Values of band gaps for 16 crystals that contain gallium. They were calculated in VASP with HSE06. Before these calculations, all structures had been relaxed with r2SCAN+D3(BJ). Mean atomic mass comes from the formula alone, not from the calculations.

| crystal | structure | mean atomic mass (u) | band gap (eV) |
|---|---|---|---|
| Ga2Tl2TeSe3 | P3m1 | 114.1 | 0.0 |
| Ga2Ag2TeSe3 | P3m1 | 90.0 | 0.0 |
| GaTlTeSe | R3m | 120.2 | 0.5 |
| GaSb3Te2Se4 | Cm | 100.6 | 0.5 |
| Ga2In2TeSe3 | P3m1 | 91.7 | 0.6 |
| Ga2CdSnO6 | P-3m1 | 46.7 | 0.7 |
| GaSb3Te2SeS3 | Cm | 86.5 | 0.8 |
| GaSb3Te2Se2S2 | Cm | 91.2 | 0.8 |
| Ga2TeSe | P-6m2 | 86.5 | 0.9 |
| GaSb3Te2S4 | Cm | 81.8 | 1.1 |
| GaIn3Se3S | P3m1 | 85.4 | 1.3 |
| Ga4TeSe3 | P3m1 | 80.4 | 1.4 |
| GaInSeS | R3m | 73.9 | 1.6 |
| Ga4Se3S | P3m1 | 68.5 | 1.8 |
| Al2GaB3N6 | P-6m2 | 20.0 | 2.2 |
| AlGa2N3 | P-3m1 | 34.7 | 2.8 |

Crystals that contain tellurium number 10. On average their band gap is 0.7 eV. For the remaining crystals it is 1.7 eV. Mean atomic mass and band gap tend to move in opposite directions. Where the mean atomic mass is higher, the band gap is mostly smaller. Compare GaIn3Se3S with Ga2CdSnO6. GaIn3Se3S has the higher mean atomic mass (85.4 u against 46.7 u), but its band gap is larger (1.3 eV against 0.7 eV).